Results for crystals of space group P3m1: effective hole mass, density and volume per atom

Calculations with r2SCAN+D3(BJ)-ATM in the unnamed code were carried out for 8 crystals of space group P3m1. The table gives the resulting effective hole mass, density and volume per atom.

```json
[
  {"crystal": "GaAlP2", "hole mass (mₑ)": 0.3, "density (g/cm³)": 3.258, "volume per atom (Å³)": 20.2},
  {"crystal": "Al3AsP2", "hole mass (mₑ)": 0.3, "density (g/cm³)": 2.859, "volume per atom (Å³)": 21.1},
  {"crystal": "Zn8Te2Se3S3", "hole mass (mₑ)": 0.3, "density (g/cm³)": 5.097, "volume per atom (Å³)": 22.6},
  {"crystal": "Al2SbAs", "hole mass (mₑ)": 0.3, "density (g/cm³)": 4.035, "volume per atom (Å³)": 25.8},
  {"crystal": "In4AsP3", "hole mass (mₑ)": 0.2, "density (g/cm³)": 4.983, "volume per atom (Å³)": 26.1},
  {"crystal": "Ga2Tl2Se3S", "hole mass (mₑ)": 0.2, "density (g/cm³)": 6.278, "volume per atom (Å³)": 27.0},
  {"crystal": "Ga3In5Te2Se2S4", "hole mass (mₑ)": 0.3, "density (g/cm³)": 4.973, "volume per atom (Å³)": 27.6},
  {"crystal": "Ga3InTe2Se2", "hole mass (mₑ)": 0.3, "density (g/cm³)": 5.307, "volume per atom (Å³)": 28.8}
]
```

In general, the density is higher where the volume per atom is larger, with some exceptions. One departure from the trend concerns Ga3In5Te2Se2S4 and Zn8Te2Se3S3. With a volume per atom of 27.6 Å³, Ga3In5Te2Se2S4 lies above Zn8Te2Se3S3 at 22.6 Å³, but its density, 4.973 g/cm³, is lower than that of Zn8Te2Se3S3, 5.097 g/cm³. Dividing the mean atomic mass (in u) by the volume per atom (in Å³) and multiplying by 1.6605 yields the density in g/cm³.

The calculations give no indication of whether each of these crystals can be produced. Some of them have so far been described only in theory.